**Comparing maximum gap near the Fermi level and distance to the site's neighbours across point defects in crystals that contain oxygen**

The table lists the maximum gap near the Fermi level and distance to the site's neighbours of 15 point defects in crystals that contain oxygen. We calculate all values with BEEF-vdW in VASP 6.6.1.

| crystal | crystal structure | defect | max. gap near the Fermi level (eV) | mean distance to neighbours (Å) |
|---|---|---|---|---|
| LaGaO3 | R-3c | Al-doped, cell of 40 atoms | 3.5 | 1.9397 |
| GaInO3 | P6_3/mmc | Ni-doped, cell of 40 atoms | 0.3 | 1.9535 |
| LiTaO3 | R3c | 25% Ga | 3.6 | 2.0072 |
| TiO2 | I4_1/amd | Pd-doped, cell of 30 atoms | 1.5 | 2.0181 |
| ZnSiO3 | R-3 | B-doped, cell of 40 atoms | 3.1 | 2.0773 |
| SrTiO3 | I4/mcm | Ag-doped, cell of 40 atoms | 1.0 | 2.0882 |
| SiO2 | P3_221 | Cd-doped, cell of 54 atoms | 4.8 | 2.1056 |
| WO3 | P4/ncc | Lu-doped, cell of 32 atoms | 0.3 | 2.1477 |
| Y2Si2O7 | C2/m | Hf-doped, cell of 33 atoms | 4.5 | 2.1904 |
| SnO2 | Pbcn | H-doped, cell of 24 atoms | 1.4 | 2.2242 |
| Ba3SiO5 | I4/mcm | Se-doped, cell of 36 atoms | 3.7 | 2.2534 |
| MgAl2O4 | Cmcm | Se-doped, cell of 70 atoms | 3.3 | 2.2872 |
| HfO2 | Pca2_1 | 25% Y | 4.3 | 2.3157 |
| MgO | rock salt | Se-doped, cell of 54 atoms | 1.9 | 2.3209 |
| ZnO | wurtzite | Te-doped, cell of 36 atoms | 1.1 | 2.3684 |

HfO2 with 25% Y and Se-doped MgO have nearly the same distance to the site's neighbours (2.3157 Å and 2.3209 Å), but their maximum gaps near the Fermi level differ clearly (4.3 eV and 1.9 eV). For this set of crystals, knowing the distance to the site's neighbours tells us little about the maximum gap near the Fermi level. The 4 crystals that contain silicon have a mean maximum gap near the Fermi level of 4.0 eV, while the others average 2.0 eV.